Below are PBE values of work function and surface energy for 7 films that contain aluminium, all calculated with SIESTA.

<table>
<tr><th>crystal</th><th>crystal structure</th><th>film</th><th>work function (eV)</th><th>surface energy (J/m²)</th></tr>
<tr><td>AlCoCu(100)</td><td>I4mm</td><td>5.7 Å</td><td>4.242</td><td>2.255</td></tr>
<tr><td>Al3Ru2(001)</td><td>I4/mmm</td><td>21.5 Å</td><td>3.098</td><td>1.465</td></tr>
<tr><td>Al3CuAg(11-20)</td><td>P3m1</td><td>6.4 Å</td><td>4.228</td><td>0.911</td></tr>
<tr><td>Zn2AlNi3(101)</td><td>P4/mmm</td><td>5.3 Å</td><td>3.906</td><td>2.185</td></tr>
<tr><td>Al2NiCu(110)</td><td>P4/mmm</td><td>10.4 Å</td><td>4.493</td><td>1.447</td></tr>
<tr><td>Al2NiAg(11-20)</td><td>R3m</td><td>8.6 Å</td><td>3.974</td><td>1.222</td></tr>
<tr><td>TiAl3(100)</td><td>I4/mmm</td><td>5.8 Å</td><td>4.104</td><td>1.791</td></tr>
</table>

The values of work function scatter without a clear dependence on surface energy.